Results for maximum atomic spin moments of crystals of space group P4/mmm

For 11 crystals of space group P4/mmm, the maximum atomic spin moments were calculated with PBEsol in GPAW, and the results are collected in the following table. It should be borne in mind that the mean atomic mass is determined by the chemical formula alone and was not calculated.

```
crystal     mean atomic mass (u)  max. spin moment of an atom (μB)
MnAl3N                     29.98                               2.6
Ba2FeSnO6                  54.52                               2.9
HfMoO4                     56.41                               1.7
Ga2CoNi                    64.27                               0.3
LaMnGa2                    83.32                               3.1
Fe5Co3Pt2                  84.62                               2.9
Mn7Pd6Pt                   87.01                               3.8
TiNi2W                     87.27                               0.0
Cs4LiNiBr8                 88.32                               0.3
CrWSe6                     88.71                               1.9
MnFeIr6                   158.01                               2.4
```

Among the crystals listed, Mn7Pd6Pt has the largest maximum atomic spin moment, at 3.8 μB, whereas the smallest maximum atomic spin moment, 0.0 μB, belongs to TiNi2W. The mean atomic mass and the maximum atomic spin moment do not appear to be related in any clear way for the crystals listed here. For Mn7Pd6Pt and CrWSe6 the mean atomic mass is practically the same, 87.01 u against 88.71 u. The maximum atomic spin moment, however, is 3.8 μB in the one case and 1.9 μB in the other.